## Ionisation energy, electron affinity and band gap in a set of films that contain oxygen

For 10 films that contain oxygen, the table gives the ionisation energy, electron affinity and band gap. These values come from calculations with HSE06@PBE, carried out in GPAW. The structures used here were not relaxed with the same method. They had been relaxed earlier with r2SCAN.

```
crystal        crystal structure    film  ionisation energy (eV)  electron affinity (eV)  band gap (eV)
AlInO3(11-20)                R3m   6.5 Å                   7.734                   4.473           3.26
BaO2(001)                 I4/mmm  10.1 Å                   5.726                   1.621           4.11
Al2O3(100)                  C2/m  17.4 Å                   8.149                   1.916           6.23
Y2Si2O7(010)              P2_1/c  10.8 Å                   7.702                   1.862           5.84
CsRbO2(100)                 Imm2   4.2 Å                   3.184                   0.815           2.37
HfO2(010)                 P2_1/c  10.3 Å                   4.864                   1.542           3.32
Ta2O5(010)                  Pmmn   6.5 Å                   6.820                   3.035           3.79
LaYO3(10-10)                 R32   3.5 Å                   6.053                   1.472           4.58
ZrHfO4(010)                   Pc  15.7 Å                   8.492                   2.838           5.65
SiGeO4(001)               P2_1/c   7.0 Å                   8.446                   3.564           4.88
```

If we compare the ionisation energy with the band gap, we find that the two rise together for the most part. AlInO3(11-20) does not fit this tendency: its ionisation energy is higher than that of BaO2(001) (7.734 eV against 5.726 eV), yet its band gap is smaller (3.26 eV against 4.11 eV).

Another case runs against the tendency. ZrHfO4(010) has a higher ionisation energy than Al2O3(100), 8.492 eV compared with 8.149 eV, but its band gap of 5.65 eV is smaller than the 6.23 eV found for Al2O3(100). With ionisation energies of 7.734 eV and 7.702 eV, AlInO3(11-20) and Y2Si2O7(010) are nearly level, whereas their band gaps of 3.26 eV and 5.84 eV are not. Of all the crystals listed, Al2O3(100) has the largest band gap (6.23 eV) and CsRbO2(100) the smallest (2.37 eV).